Calculated values (HSE06, VASP 6.6.1) of the band gap and maximum atomic spin moment are tabulated for 12 crystals that contain oxygen. Prior to these calculations, all structures had been relaxed with PBEsol. The column of mean atomic mass was obtained from the formula alone. It is not shown by these calculations that all of the crystals can be made. Some exist only on paper.

```
crystal,structure,band gap (eV),mean atomic mass (u),max. spin moment of an atom (μB)
Nd2CuO4,I4/mmm,0.00,59,2.812
Sr2NbRuO6,I4/m,0.00,47,0.839
VSn2SbO6,Pmm2,0.00,51,1.003
Nd2PdO4,I4/mmm,0.00,66,2.817
Fe2P2O7,C2/m,1.10,26,3.724
VO2,Pnma,1.63,28,1.065
Ba3Mn2O8,R-3m,3.23,50,1.786
Sr2NiWO6,Fm-3m,3.69,51,1.724
NdBrO,Cmme,4.51,80,2.830
NdClO,Cmme,4.61,65,2.829
LiMnPO4,I-4,4.93,22,4.551
GdNbO4,I4_1/amd,5.58,52,6.845
```

The maximum atomic spin moment ranges from 0.839 μB for Sr2NbRuO6 to 6.845 μB for GdNbO4. Where the band gap is larger, the maximum atomic spin moment is mostly larger too. An exception is VO2: its band gap is larger than that of Nd2PdO4 (1.63 eV against 0.00 eV), yet its maximum atomic spin moment is smaller (1.065 μB against 2.817 μB).